What follows is a table of 9 crystals of space group Pm-3m with their Young's modulus, transverse speed of sound, formation energy and mean nearest-neighbour distance. None of the values is measured. All were calculated at the LDA level using VASP.

```
crystal   Young's modulus (GPa)  transverse speed of sound (km/s)  formation energy (eV/atom)  mean nearest-neighbour distance (Å)
Fe4N                     318.53                              3.87                       -0.21                                 1.97
MgZn3Se4                 104.93                              2.58                       -0.61                                 2.64
RbAg3Cl4                  33.24                              1.52                       -0.76                                 2.81
Mg8SiGe3                 106.99                              3.92                       -0.28                                 2.72
Y4Se3S                   104.97                              2.59                       -1.99                                 2.80
Y4SeS3                   119.84                              2.92                       -2.17                                 2.74
Sc3InN4                  361.35                              5.13                       -1.69                                 2.24
Sc3AlC                   214.49                              5.23                       -0.63                                 2.40
NaLi3H4                   82.00                              5.80                       -0.43                                 2.09
```

The transverse speed of sound spans from 1.52 km/s for RbAg3Cl4 up to 5.80 km/s for NaLi3H4. If we compare the mean nearest-neighbour distance with the transverse speed of sound, the one generally rises as the other falls, though not in every case. One exception is Sc3AlC compared with Fe4N. Although the mean nearest-neighbour distance of Sc3AlC is larger, at 2.40 Å against 1.97 Å, its transverse speed of sound of 5.23 km/s is higher than the 3.87 km/s of Fe4N. The 3 crystals that contain selenium have a mean transverse speed of sound of 2.70 km/s, the others one of 4.25 km/s.